Table of mean nearest-neighbour distance and minimum direct gap for films with (11-20) faces

In this exercise we work with 8 films with (11-20) faces, whose mean nearest-neighbour distance and minimum direct gap were computed at the PBEsol level in the unnamed plane-wave code.

| crystal | crystal structure | film | mean nearest-neighbour distance (Å) | minimum direct gap (eV) |
|---|---|---|---|---|
| MgZnO2(11-20) | P3m1 | 9.8 Å | 1.926 | 2.1 |
| ZnSe(11-20) | R3m | 8.0 Å | 2.384 | 2.0 |
| In2AsP(11-20) | R3m | 4.2 Å | 2.526 | 1.7 |
| AlInSbP(11-20) | R3m | 4.2 Å | 2.452 | 1.6 |
| Al4Sb3As(11-20) | R3m | 4.3 Å | 2.538 | 1.6 |
| Cd5SeS4(11-20) | R3m | 8.3 Å | 2.480 | 1.6 |
| Ge3Pb(11-20) | P3m1 | 4.2 Å | 2.536 | 0.6 |
| Sc2BiP(11-20) | P6_3/mmc | 3.8 Å | 2.619 | 0.5 |

Mean nearest-neighbour distance and minimum direct gap tend to move in opposite directions here, a larger mean nearest-neighbour distance mostly coming with a smaller minimum direct gap. Against the tendency, In2AsP(11-20) combines a larger mean nearest-neighbour distance than AlInSbP(11-20) (2.526 Å against 2.452 Å) with a minimum direct gap that is larger (1.7 eV against 1.6 eV).